Below are 7 crystals that contain nitrogen with their band gaps. The values come from TASK calculations in VASP. The geometries used here come from relaxations with r2SCAN. The mean atomic mass is fixed by the formula and is not an output of the calculations.

| crystal | structure | mean atomic mass (u) | band gap (eV) |
|---|---|---|---|
| MgTiN2 | P3m1 | 25 | 2.20 |
| GaAlN2 | I-42d | 31 | 4.20 |
| AlGa3As2N2 | Cmm2 | 52 | 0.00 |
| CaTiN2 | P3m1 | 29 | 2.24 |
| In4PN3 | Pm | 67 | 0.00 |
| InN | rock salt | 64 | 0.89 |
| HfTi2NbN4 | P4/mmm | 53 | 0.00 |

On the whole, the band gap is smaller where the mean atomic mass is higher. The tendency does not hold for GaAlN2 and MgTiN2. Although GaAlN2 has the higher mean atomic mass of the two (31 u, 25 u), its band gap of 4.20 eV is larger than the 2.20 eV of MgTiN2. InN and AlGa3As2N2 are a further exception. InN has the higher mean atomic mass (64 u against 52 u), yet its band gap of 0.89 eV is larger than that of AlGa3As2N2, which is 0.00 eV.